This table gives volume per atom, density and formation energy for 8 crystals that contain sulfur. Calculations done in GPAW 26.7.0 at the PBE+D3(BJ) level.

```
crystal        structure  volume per atom (Å³)  density (g/cm³)  formation energy (eV/atom)
Mg4TeSe2S          I-42m                  26.4             3.26                     −1.1824
TiPtS4              P3m1                  18.8             5.46                     −0.9133
NbWTeS3            P-6m2                  19.3             7.19                     −0.8324
Ga3InSe2S2            Pm                  24.4             4.65                     −0.6118
Si2SeS3               Cm                  24.6             2.61                     −0.6412
Mo2Se3S            P-3m1                  19.1             6.69                     −0.7607
Al2Ga9InSe3S9       P31m                  22.9             4.00                     −0.7092
HfTaW2S8           P-6m2                  18.7             7.29                     −1.0951
```

The density of HfTaW2S8 is the highest here, 7.29 g/cm³. That of Si2SeS3 is the lowest, 2.61 g/cm³. Trend: larger volume per atom, lower density. It holds for most rows, not all. Compare NbWTeS3 and TiPtS4. NbWTeS3 has the larger volume per atom, 19.3 Å³ against 18.8 Å³. But its density is higher, 7.19 g/cm³ against 5.46 g/cm³. NbWTeS3 is the denser one. Its volume per atom is larger than that of TiPtS4. But its mean atomic mass is 83 u, against 62 u. Since density is mass over volume per atom, the heavier atoms decide it. Of these crystals, 5 contain selenium. Their densities average 4.24 g/cm³, against 6.65 g/cm³ for the others.